Crystals with the zinc-blende structure compared by mean nearest-neighbour distance, shear modulus and Poisson's ratio

We calculate the mean nearest-neighbour distance, shear modulus and Poisson's ratio of 10 crystals with the zinc-blende structure. We use PBEsol and run the calculations in SIESTA 5.4.2. The table below shows the results.

| crystal | mean nearest-neighbour distance (Å) | shear modulus (GPa) | Poisson's ratio |
|---|---|---|---|
| AlN | 1.899 | 117.27 | 0.2537 |
| NbC | 2.084 | 63.55 | 0.3682 |
| SiGe | 2.412 | 58.66 | 0.2141 |
| AlP | 2.380 | 45.46 | 0.2709 |
| AlAs | 2.473 | 39.94 | 0.2668 |
| InP | 2.561 | 32.08 | 0.2918 |
| AlSb | 2.679 | 29.53 | 0.2697 |
| CdS | 2.535 | 17.76 | 0.3707 |
| HgSe | 2.643 | 17.25 | 0.3806 |
| YSb | 2.971 | 2.25 | 0.4729 |

At the top of the mean nearest-neighbour distance scale stands YSb, with 2.971 Å. At the bottom stands AlN, with 1.899 Å. As a rule, a larger mean nearest-neighbour distance comes with a lower shear modulus. The rule is a tendency, not a law. An exception is SiGe against AlP: SiGe has the larger mean nearest-neighbour distance of the two (2.412 Å against 2.380 Å), yet its shear modulus of 58.66 GPa is higher than that of AlP (45.46 GPa). Follow one element down its group: AlN 1.899 Å, AlP 2.380 Å, AlAs 2.473 Å, AlSb 2.679 Å. The mean nearest-neighbour distance rises at each step.